This memo covers 6 nitrogen interstitials. Their gap between filled and empty levels and maximum atomic spin moment were calculated with VASP using LDA, and the results are tabulated below.

| crystal | crystal structure | defect | gap between filled and empty levels (eV) | max. spin moment of an atom (μB) |
|---|---|---|---|---|
| SiGeN2O | Cc | N interstitial, cell of 31 atoms | 0.956 | 0.425 |
| Mg2SiSnN4 | I-4 | N interstitial, cell of 33 atoms | 0.467 | 0.353 |
| Ge3N4 | P31c | N interstitial, cell of 29 atoms | 0.000 | 0.493 |
| Si3Ge3N8 | P-6 | N interstitial, cell of 29 atoms | 0.617 | 0.323 |
| Al2GaInN4 | P-42m | N interstitial, cell of 33 atoms | 0.409 | 0.289 |
| GaN | zinc blende | N interstitial, cell of 33 atoms | 0.000 | 0.269 |

The 3 crystals that contain silicon have a mean gap between filled and empty levels of 0.680 eV, against 0.136 eV for the remainder. The maximum atomic spin moment and the gap between filled and empty levels do not appear to be related in any consistent way here.